**Crystals of space group P2_1/c: mean nearest-neighbour distance and density**

Below are the mean nearest-neighbour distance and density of 7 crystals of space group P2_1/c. They were calculated with MACE-MPA-0. The program was MACE. The mean atomic mass is fixed by the composition. It was not calculated.

| crystal | mean nearest-neighbour distance (Å) | density (g/cm³) | mean atomic mass (u) |
|---|---|---|---|
| Zn3Sb2O8 | 1.9334 | 5.1 | 43.7 |
| SiGeO4 | 1.7950 | 5.1 | 27.5 |
| La2Te2BrCl | 3.1427 | 6.1 | 108.1 |
| NaLa2TaO6 | 2.1139 | 6.7 | 57.8 |
| HfVSe4 | 2.5372 | 6.7 | 90.9 |
| ZnAg2O2 | 2.0721 | 6.9 | 62.6 |
| IrBi2 | 2.7403 | 13.2 | 203.4 |

Crystals with a higher mean atomic mass mostly have a larger mean nearest-neighbour distance as well. Compare ZnAg2O2 with NaLa2TaO6. The mean atomic mass is higher for ZnAg2O2 (62.6 u against 57.8 u). The mean nearest-neighbour distance is smaller for ZnAg2O2 (2.0721 Å against 2.1139 Å). This runs against the tendency. Among these crystals, the mean nearest-neighbour distance is largest for La2Te2BrCl (3.1427 Å). It is smallest for SiGeO4 (1.7950 Å).